Calculated maximum zone-centre phonon frequency without LO shift, effective hole mass and minimum optical phonon frequency of crystals that contain palladium

Set: 6 crystals that contain palladium. Quantities: maximum zone-centre phonon frequency without LO shift, effective hole mass and minimum optical phonon frequency. Source: r2SCAN calculations in VASP 6.6.1.

| crystal | structure | max. phonon at Γ, no LO shift (cm⁻¹) | hole mass (mₑ) | min. optical phonon at Γ (cm⁻¹) |
|---|---|---|---|---|
| HfPdSi | half-Heusler | 268.67 | 0.473 | 197.7 |
| ScPdSb | half-Heusler | 215.68 | 0.266 | 167.6 |
| HfPdSn | half-Heusler | 190.67 | 0.459 | 151.1 |
| ThPdSn | half-Heusler | 137.70 | 0.267 | 127.9 |
| PdP2 | C2/c | 461.96 | 0.891 | 122.4 |
| BaPdTe | I4_1md | 153.26 | 0.258 | 47.6 |

In most cases, where the maximum zone-centre phonon frequency without LO shift is higher, the effective hole mass is larger. The trend fails for ScPdSb against HfPdSn. Maximum zone-centre phonon frequency without LO shift: 215.68 cm⁻¹ and 190.67 cm⁻¹. Effective hole mass: 0.266 mₑ and 0.459 mₑ. The effective hole mass of ScPdSb is smaller despite the higher maximum zone-centre phonon frequency without LO shift. The effective hole mass is largest for PdP2 and smallest for BaPdTe. The two values are 0.891 mₑ and 0.258 mₑ.